Logged here are 6 sheets that contain germanium with their minimum direct gap, ionisation energy and electron affinity, computed at the LDA level using SIESTA 5.4.2. Before these calculations, all structures were relaxed with r2SCAN+rVV10.

| crystal | form | minimum direct gap (eV) | ionisation energy (eV) | electron affinity (eV) |
|---|---|---|---|---|
| Sc2Ge2Se5 | single layer | 0.99 | 6.2 | 5.176 |
| TiGeO3 | single layer | 2.03 | 5.9 | 4.180 |
| GeSnS3 | single layer | 1.88 | 5.7 | 3.856 |
| Ge2Sb2S5 | turned 180°, S over a deeper S | 0.53 | 5.6 | 5.028 |
| Ge2Sb2Se5 | 2 layers | 0.33 | 5.3 | 4.935 |
| GeBiSbTe4 | single layer | 1.00 | 5.2 | 4.319 |

Where the electron affinity is larger, the minimum direct gap is mostly smaller, though not in every case. Sc2Ge2Se5 goes against this: its electron affinity is larger than that of Ge2Sb2Se5 (5.176 eV against 4.935 eV), yet its minimum direct gap is larger (0.99 eV against 0.33 eV).